Listed below are 9 crystals of space group Pm-3m together with their mean nearest-neighbour distance and entropy at 298 K. These values were obtained from PBEsol calculations in VASP.

```
crystal,mean nearest-neighbour distance (Å),entropy at 298 K (J/(K·mol of atoms))
Sr4Se3S,3.0753,39.1
RbK3F4,2.6991,35.6
Y3PbS4,2.7875,35.1
Cs3RbBr4,3.5638,57.9
RbK3I4,3.5483,55.1
Mg3PbSe4,2.8377,39.4
LaSc3P4,2.7363,27.0
Mg8GePb3,2.8565,36.2
Sc3InC,2.4396,26.2
```

A tendency is apparent: where the entropy at 298 K is higher, the mean nearest-neighbour distance is usually larger as well. The tendency is not followed by RbK3F4 and Y3PbS4. Here RbK3F4 has the higher entropy at 298 K, 35.6 J/(K·mol of atoms) compared with 35.1 J/(K·mol of atoms), while its mean nearest-neighbour distance of 2.6991 Å is smaller than the value of 2.7875 Å for Y3PbS4. The mean nearest-neighbour distance ranges from 2.4396 Å for Sc3InC to 3.5638 Å for Cs3RbBr4.